We calculated the Young's modulus and birefringence of 7 crystals of space group P-4m2 that contain nitrogen with PBEsol, using Quantum ESPRESSO, and the results are collected in the following table.

```
crystal     Young's modulus (GPa)  birefringence, extraordinary less ordinary index
GaAl3N4                       290                                              0.00
GaAlN2                        281                                             -0.01
ScAl5N6                       221                                              0.01
ScAl2Ga3N6                    206                                              0.00
ScAlGa2N4                     186                                              0.01
ScAlN2                        158                                              0.04
YAlN2                         104                                              0.08
```

The Young's modulus ranges from 104 GPa for YAlN2 to 290 GPa for GaAl3N4. For most of the crystals, a higher Young's modulus goes together with a lower birefringence. One departure from the trend involves GaAl3N4 and GaAlN2: GaAl3N4 has the higher Young's modulus of the two (290 GPa versus 281 GPa) but the higher birefringence (0.00 versus -0.01). Separating the 4 crystals that contain gallium from the others gives mean values of the Young's modulus of 241 GPa and 161 GPa, respectively.